## Crystals that contain tellurium: maximum atomic spin moment and degree of spin polarisation near the Fermi level

The table below gives maximum atomic spin moment and degree of spin polarisation near the Fermi level for 6 crystals that contain tellurium, calculated with LDA using Quantum ESPRESSO. The crystal structures were relaxed beforehand with a different method, PBE+D3(BJ).

```
crystal  structure  max. spin moment of an atom (μB)  degree of spin polarisation (%)
VSbTe4       P-6m2                               0.7                               22
Fe4Te3S       I4mm                               1.7                               14
V2Te3Se       P3m1                               0.5                               12
TaVTe4        P2/m                               0.8                                7
FeTe        P4/nmm                               2.1                                1
V2TeSe3       P3m1                               0.2                                0
```

VSbTe4 has the highest degree of spin polarisation near the Fermi level in the table, at 22 %. The lowest degree of spin polarisation near the Fermi level belongs to V2TeSe3, at 0 %. We see no clear connection between the degree of spin polarisation near the Fermi level and the maximum atomic spin moment of these crystals.